Table of effective hole mass and band gap for crystals that contain tin

This table holds calculated values, not measured ones: the effective hole mass and band gap of 6 crystals that contain tin, obtained with AM05 in VASP. All structures come from an earlier relaxation with PBEsol. The column for mean atomic mass needs no calculation. It follows from the formula of each crystal. I should add that such calculations leave open whether each of these crystals can be made. Some of them exist only on paper.

```
crystal     structure  mean atomic mass (u)  hole mass (mₑ)  band gap (eV)
Si4SnC5           I-4                    29            0.48          1.535
Sr2ZrSnO6        P4/m                    48            1.14          3.389
SnSiO4         I4_1md                    35            1.39          2.470
Hf2SnPb3O9     P4/mmm                    83            1.69          2.423
WSnO5          Pmc2_1                    55            2.79          0.388
HfSiSn2O8        P3m1                    48            3.22          2.892
```

There is no clear tendency linking the band gaps and the mean atomic masses of these crystals.